### Crystals of space group Fmm2: Debye temperature, formation energy, Poisson's ratio and shear modulus

I calculated the Debye temperature, formation energy, Poisson's ratio and shear modulus of 9 crystals of space group Fmm2 with PBEsol, running VASP, and set out the values in the table below.

| crystal | elastic Debye temperature (K) | formation energy (eV/atom) | Poisson's ratio | shear modulus (GPa) |
|---|---|---|---|---|
| Al2B2P3N | 744 | -0.33 | 0.256 | 80.7 |
| Al3Cu2Sn | 401 | -0.10 | 0.278 | 52.6 |
| Si3Sn | 369 | 0.19 | 0.280 | 35.8 |
| MgCu2SiSe2S2 | 311 | -0.63 | 0.341 | 26.7 |
| Si3Pb | 279 | 0.35 | 0.295 | 29.0 |
| Mg2ZnHgTe2S2 | 206 | -0.70 | 0.346 | 16.6 |
| GaAgHg2Se2S2 | 182 | -0.32 | 0.371 | 16.8 |
| CsRbPt3S4 | 133 | -0.76 | 0.331 | 9.3 |
| Sc2Ag2TeSe3 | 125 | -0.83 | 0.443 | 6.2 |

Looking down the table, I see that the crystals with a higher shear modulus mostly show a higher formation energy too. A counterexample: Al2B2P3N (shear modulus 80.7 GPa, formation energy -0.33 eV/atom) and Si3Pb (shear modulus 29.0 GPa, formation energy 0.35 eV/atom). The shear modulus of Al2B2P3N is higher, yet its formation energy is lower. No crystal in the table exceeds Si3Pb in formation energy (0.35 eV/atom), and none falls below Sc2Ag2TeSe3 (-0.83 eV/atom).